The table lists the density of states near the Fermi level, work function and surface energy of 21 films that contain vanadium, as calculated with PBEsol in SIESTA.

```
crystal,crystal structure,film,DOS within 0.2 eV of the Fermi level (states/eV per atom),work function (eV),surface energy (J/m²)
V2C(11-20),CdI2 type,7.1 Å,0.94,3.272,3.905
V2AlC(10-10),P6_3/mmc,12.5 Å,0.71,3.405,3.542
NbVC2(11-20),P-6m2,6.1 Å,0.66,3.521,3.431
VMoN2(11-20),P-6m2,6.9 Å,0.55,3.693,2.931
TaVN2(11-20),P-6m2,7.1 Å,0.41,3.817,3.485
TiVSi2(100),Immm,5.1 Å,0.75,3.892,2.150
VWN2(100),Imm2,4.2 Å,0.84,3.969,3.333
TiTa2VC4(010),C2/m,6.1 Å,0.46,4.033,3.784
VGaC2(11-20),P3m1,6.7 Å,0.47,4.041,1.427
V2SeS(100),Pmmn,9.6 Å,1.00,4.072,1.279
V3Co2RuSi3(100),Imm2,7.7 Å,0.85,4.222,2.238
VCo2WSi2(010),Pmc2_1,20.4 Å,0.86,4.261,3.366
VW2CN2(010),Amm2,7.1 Å,0.53,4.267,3.255
TiVSi4(010),Amm2,3.5 Å,1.16,4.426,2.382
VNi2(001),Immm,3.7 Å,2.04,4.555,3.540
TiVO4(100),I-4m2,5.6 Å,0.33,4.557,0.746
VO2(001),rutile,5.6 Å,0.49,4.713,1.340
NbVSe4(001),P2_1/c,8.6 Å,0.47,4.940,0.773
HfVSe4(001),P2_1/c,11.9 Å,0.44,5.032,0.740
VGeO4(010),Cmmm,9.7 Å,0.36,5.263,0.657
VRuO4(010),P2_1/c,4.8 Å,0.71,5.525,1.187
```

In general, the work function is smaller where the surface energy is higher. An exception is found for VNi2(001) and TiVSi2(100): the surface energy of VNi2(001) is higher (3.540 J/m² against 2.150 J/m²), yet its work function is larger (4.555 eV against 3.892 eV). The 4 crystals that contain oxygen have a mean surface energy of 0.983 J/m², the others one of 2.680 J/m².